Fermi velocity and density of states near the Fermi level across crystals that contain niobium

This table gives calculated Fermi velocity and density of states near the Fermi level for 12 crystals that contain niobium. The calculations used SCAN and were run in GPAW 26.7.0. Before the calculations, each structure was relaxed with PBEsol. The mean atomic mass comes straight from the formula, not from the calculations.

| crystal | structure | mean Fermi velocity (×10⁵ m/s) | mean atomic mass (u) | DOS within 0.2 eV of the Fermi level (states/eV per atom) |
|---|---|---|---|---|
| NbW3 | P2/m | 8.204 | 161.1 | 0.368 |
| NbWMo | I4mm | 8.379 | 124.2 | 0.410 |
| NbMo3 | P2/m | 7.667 | 95.2 | 0.471 |
| TiNbMo2 | Heusler | 5.147 | 83.2 | 1.082 |
| NbCo | CsCl type | 5.453 | 75.9 | 0.376 |
| TaNbC2 | R-3m | 7.959 | 74.5 | 0.323 |
| NbN | rock salt | 8.901 | 53.5 | 0.453 |
| NbC | zinc blende | 6.182 | 52.5 | 0.411 |
| NbC | NiAs type | 5.445 | 52.5 | 0.394 |
| NbC | rock salt | 8.626 | 52.5 | 0.346 |
| NbC | P6_3/mmc | 6.251 | 52.5 | 0.426 |
| NbSi2B | R3m | 5.728 | 40.0 | 0.376 |

Knowing the density of states near the Fermi level of a crystal in this table says little about its Fermi velocity. The density of states near the Fermi level is highest for TiNbMo2 (1.082 states/eV per atom) and lowest for TaNbC2 (0.323 states/eV per atom).